### Mean nearest-neighbour distance and density of states near the Fermi level of crystals that contain aluminium

Calculations with PBE in VASP 6.6.1 give the mean nearest-neighbour distance and density of states near the Fermi level of the 16 crystals that contain aluminium shown in the table. Note on the columns: the mean atomic mass is obtained from the formula, not from the calculations.

| crystal | structure | mean nearest-neighbour distance (Å) | mean atomic mass (u) | DOS within 0.2 eV of the Fermi level (states/eV per atom) |
|---|---|---|---|---|
| AlBPN | Pm | 1.7716 | 20.69 | 0.1 |
| NbAlB4 | Pmmm | 1.9622 | 27.19 | 0.2 |
| Al3SiB5 | Amm2 | 1.9715 | 18.12 | 0.2 |
| AlMoN2 | P-3m1 | 2.0686 | 37.74 | 0.3 |
| AlNi | Amm2 | 2.4696 | 42.84 | 0.5 |
| MnAlGe | P4/nmm | 2.5406 | 51.52 | 0.5 |
| Al3Pt2 | R-3m | 2.5825 | 94.22 | 0.5 |
| Ti2NbAl3Co2 | Pmm2 | 2.5905 | 48.43 | 0.9 |
| AlCu | WC type | 2.6003 | 45.26 | 0.2 |
| Li4Al2CdPd | R3m | 2.6378 | 37.57 | 0.3 |
| LaAl3Pt | I4mm | 2.6413 | 82.99 | 0.5 |
| Al7Co | Pmmm | 2.6522 | 30.98 | 0.4 |
| LaAl2Co | Cmmm | 2.6532 | 62.95 | 1.0 |
| ZrAl2 | P6/mmm | 2.7089 | 48.40 | 0.4 |
| LaAl2Pb2 | P-3m1 | 2.9830 | 121.45 | 0.5 |
| La2AlCu | P4/mmm | 3.2146 | 92.09 | 0.9 |

Reading down the mean nearest-neighbour distance column, the largest value is that of La2AlCu, 3.2146 Å, and the smallest value is that of AlBPN, 1.7716 Å. The mean atomic mass and the mean nearest-neighbour distance tend to rise together: where the mean atomic mass is higher, the mean nearest-neighbour distance is usually larger too. The trend does not hold for every pair. MnAlGe has the higher mean atomic mass (51.52 u against 30.98 u), yet its mean nearest-neighbour distance is smaller than that of Al7Co (2.5406 Å against 2.6522 Å).